The ionisation energy, band gap and electron affinity of 8 single layers were obtained from optB88-vdW calculations performed with Quantum ESPRESSO and are collected in the table. The calculations were based on structures relaxed in advance with PBEsol.

| crystal | ionisation energy (eV) | band gap (eV) | electron affinity (eV) |
|---|---|---|---|
| SnSO4 | 8.300 | 4.43 | 3.87 |
| SnSeO4 | 8.154 | 3.43 | 4.72 |
| Bi2S3 | 6.636 | 1.14 | 5.50 |
| PtS2 | 6.590 | 1.81 | 4.78 |
| Bi2Se3 | 6.179 | 0.93 | 5.25 |
| PtSe2 | 5.945 | 1.39 | 4.56 |
| Bi2Te3 | 5.602 | 1.04 | 4.56 |
| Sb2Te3 | 5.226 | 0.77 | 4.45 |

The ionisation energy ranges from 5.226 eV for Sb2Te3 to 8.300 eV for SnSO4. Where the band gap is larger, the ionisation energy is mostly higher too. Not every pair fits. For PtS2 the band gap is 1.81 eV and the ionisation energy is 6.590 eV. For Bi2S3 they are 1.14 eV and 6.636 eV. The ionisation energy of PtS2 is lower, although its band gap is larger. When the crystals are divided according to whether they contain sulfur, mean ionisation energies of 7.175 eV (for the 3 that do) and 6.221 eV (for the others) are found.